Crystals that contain aluminium: calculated band gap, mean nearest-neighbour distance and effective electron mass

The band gap, mean nearest-neighbour distance and effective electron mass of 11 crystals that contain aluminium were determined by rSCAN calculations in VASP and are presented below.

| crystal | structure | band gap (eV) | mean nearest-neighbour distance (Å) | electron mass (mₑ) |
|---|---|---|---|---|
| AlGa2Sb3 | I-4m2 | 0.72 | 2.663 | 0.049 |
| Al4Bi2SbAs | P-42m | 0.66 | 2.599 | 0.055 |
| TaMnAlCo | F-43m | 0.41 | 2.552 | 1.030 |
| TaAlGe2O6 | P4/mmm | 1.56 | 2.009 | 0.266 |
| InAlN2 | P3m1 | 1.41 | 1.948 | 0.177 |
| ScAl2InN4 | P3m1 | 2.15 | 1.944 | 0.311 |
| ScAlGa2N4 | Pm | 3.24 | 1.930 | 0.288 |
| ScTa2AlO8 | P2 | 4.04 | 1.926 | 1.829 |
| Y3Al2BN6 | P3m1 | 2.04 | 1.915 | 0.272 |
| MgZnAl4O8 | F-43m | 5.31 | 1.914 | 0.384 |
| KAlSiO4 | P31c | 5.20 | 1.823 | 0.496 |

Of all entries, MgZnAl4O8 shows the largest band gap, 5.31 eV, whereas the band gap of TaMnAlCo, 0.41 eV, is the smallest. Crystals with a larger band gap tend to have a smaller mean nearest-neighbour distance.

One departure from the trend concerns AlGa2Sb3 and TaMnAlCo: the band gap of AlGa2Sb3 is larger (0.72 eV versus 0.41 eV), yet its mean nearest-neighbour distance (2.663 Å) is larger than that of TaMnAlCo (2.552 Å). The mean band gap is 4.03 eV for the 4 crystals that contain oxygen and 1.52 eV for all others.